**Crystals that contain thallium, computed band gaps**

The table lists band gaps for 15 crystals that contain thallium, calculated with LDA in GPAW 26.7.0. Before this step, each structure was relaxed with r2SCAN. The mean atomic mass column comes from the chemical formula, not from the calculations.

\begin{tabular}{lrrr}
\hline
crystal & structure & mean atomic mass (u) & band gap (eV) \\
\hline
TlAuPd2 & Heusler & 153.55 & 0.000 \\
TlAgTe & P-6m2 & 146.62 & 0.000 \\
TlAgTe & Cmcm & 146.62 & 0.249 \\
Hf2TlC & P6\_3/mmc & 143.34 & 0.000 \\
TlAgI2 & I4/mcm & 141.51 & 1.364 \\
TlGeI3 & cubic perovskite & 131.54 & 0.317 \\
InTlSe2 & I4/mcm & 119.29 & 0.489 \\
TlS & I4/mcm & 118.22 & 0.456 \\
TaTl3S4 & I-43m & 115.29 & 2.337 \\
GaTlSe2 & I4/mcm & 108.01 & 0.331 \\
InTlCu2Se4 & P222\_1 & 95.27 & 0.000 \\
YTlS2 & R-3m & 89.35 & 1.331 \\
Tl3GeF7 & P4/mbm & 74.43 & 3.349 \\
Ta2NbTl3B2O12 & Amm2 & 64.08 & 1.954 \\
InTlB2O6 & R-3 & 43.68 & 1.591 \\
\hline
\end{tabular}

The table shows mean atomic mass falling as band gap rises. Crystals with a larger band gap mostly have a lower mean atomic mass. The tendency does not hold for TlAgI2 and InTlCu2Se4. Despite a larger band gap (1.364 eV against 0.000 eV), TlAgI2 has a higher mean atomic mass, 141.51 u against 95.27 u.